## Maximum shift of a host atom, outward shift of the neighbours and defect formation energy of nitrogen vacancies from calculation

In the following table you will find 9 nitrogen vacancies together with their maximum shift of a host atom, outward shift of the neighbours and defect formation energy. All of these numbers were calculated with SevenNet-0 in SevenNet.

| crystal | crystal structure | defect | max. shift of a host atom (Å) | mean outward shift of neighbours (Å) | defect formation energy (eV) |
|---|---|---|---|---|---|
| Ga2InN3 | P6_3mc | N vacancy (next to 3 Ga and 1 In), cell of 35 atoms | 0.24 | -0.039 | 2.759 |
| ZrHf2CN2 | I4/mmm | N vacancy, cell of 29 atoms | 0.05 | 0.037 | 3.588 |
| BN | zinc blende | N vacancy, cell of 31 atoms | 0.22 | 0.221 | 3.490 |
| Al3GaIn2N6 | P3m1 | N vacancy (site 6 of 6), cell of 35 atoms | 0.17 | -0.087 | 1.023 |
| Sc2InBiN4 | P4/mmm | N vacancy (next to 2 In and 4 Sc), cell of 31 atoms | 0.74 | -0.071 | 2.003 |
| Ge3N4 | P31c | N vacancy (site 1 of 4), cell of 27 atoms | 0.19 | -0.153 | 2.095 |
| Al3In2N5 | R-3m | N vacancy (site 3 of 3), cell of 39 atoms | 0.09 | 0.084 | 4.547 |
| ZrHfTiN3 | Imm2 | N vacancy (site 1 of 3), cell of 29 atoms | 0.06 | 0.004 | 2.936 |
| YSc2Al3N6 | C2/m | N vacancy (site 2 of 2), cell of 35 atoms | 0.26 | 0.117 | 3.424 |

The largest outward shift of the neighbours in the table belongs to the N vacancy in BN, at 0.221 Å, and the smallest to the N vacancy in Ge3N4, at -0.153 Å. As a tendency, the outward shift of the neighbours and the defect formation energy rise together in this table. The N vacancy in BN and the N vacancy in Al3In2N5 go against this: with 0.221 Å against 0.084 Å, the N vacancy in BN has the larger outward shift of the neighbours, while its defect formation energy (3.490 eV) is lower than that of the N vacancy in Al3In2N5 (4.547 eV). Each defect is neutral, and its energy is taken relative to the pure elements with which atoms are exchanged.